The table lists change in volume per atom and distance to the site's neighbours for 11 bismuth-doped crystals. All values were calculated at the PET-OMat-S level with UPET.

```
crystal	crystal structure	defect	change in volume (%)	mean distance to neighbours (Å)
MnGeO3	R-3	Bi-doped, cell of 40 atoms	3.6	2.261
SiSn3O8	Cmmm	Bi-doped, cell of 24 atoms	3.5	2.209
MgFe2SnO6	R3	Bi-doped, cell of 40 atoms	3.4	2.336
SiGeSn	P3m1	Bi-doped, cell of 24 atoms	3.3	2.841
Zr3SiO8	Cmmm	Bi-doped, cell of 24 atoms	2.6	2.258
Zn3Al2Se6	R3	Bi-doped, cell of 44 atoms	2.4	2.638
Mg4TeSe3	P-43m	Bi-doped, cell of 32 atoms	2.4	2.836
AlGaCu2Se4	I-4	Bi-doped, cell of 32 atoms	2.2	2.655
Si	Cmcm	Bi-doped, cell of 60 atoms	1.2	2.678
Ag2HgSnTe2Se2	Fmm2	Bi-doped, cell of 32 atoms	1.0	2.926
Zn2Sn2Sb3As	C2	Bi-doped, cell of 32 atoms	0.6	2.859
```

The largest value of distance to the site's neighbours belongs to Bi-doped Ag2HgSnTe2Se2 (2.926 Å), the smallest to Bi-doped SiSn3O8 (2.209 Å). The data show a general tendency for change in volume per atom to fall as distance to the site's neighbours rises. The tendency does not hold for Bi-doped SiGeSn compared with Bi-doped AlGaCu2Se4. Although Bi-doped SiGeSn has the larger distance to the site's neighbours (2.841 Å, against 2.655 Å for Bi-doped AlGaCu2Se4), its change in volume per atom of 3.3 % is larger than the 2.2 % of Bi-doped AlGaCu2Se4. Another case: Bi-doped MgFe2SnO6 has a larger distance to the site's neighbours than Bi-doped Zr3SiO8 (2.336 Å vs. 2.258 Å), while the change in volume per atom of Bi-doped MgFe2SnO6 (3.4 %) is larger than that of Bi-doped Zr3SiO8 (2.6 %). Bi-doped Mg4TeSe3 and Bi-doped Zn2Sn2Sb3As have nearly the same distance to the site's neighbours (2.836 Å and 2.859 Å) but clearly different change in volume per atom (2.4 % and 0.6 %). The 4 crystals that contain oxygen have a mean distance to the site's neighbours of 2.266 Å. For the others, the mean is 2.776 Å.